**Calculated effective electron masses of crystals that contain silicon**

The effective electron masses of 8 crystals that contain silicon were calculated with SIESTA 5.4.2 at the PBEsol level and are collected in the table. All structures were relaxed with r2SCAN before these calculations. Unlike the other columns, the mean atomic mass comes straight from the formula rather than from the calculations.

```
crystal     structure  mean atomic mass (u)  electron mass (mₑ)
K3SiCl7        P4/mbm                 35.78               0.996
K3SiBr7        P4/mbm                 64.06               0.904
Si3CO8             P1                 18.69               0.897
Li2SiF6          P321                 17.33               0.663
MgSiGeSnN4         Pm                 37.47               0.522
LuYSiGeO7          P1                 43.33               0.444
HfSi4C5           R3m                 35.09               0.442
Ti5SiN8         F-43m                 27.11               0.233
```

We see no obvious link between mean atomic mass and effective electron mass in this set. K3SiCl7 has the largest effective electron mass in the table (0.996 mₑ), and Ti5SiN8 the smallest effective electron mass (0.233 mₑ). The mean atomic mass hardly separates K3SiCl7 (35.78 u) from HfSi4C5 (35.09 u), yet their effective electron masses are 0.996 mₑ and 0.442 mₑ.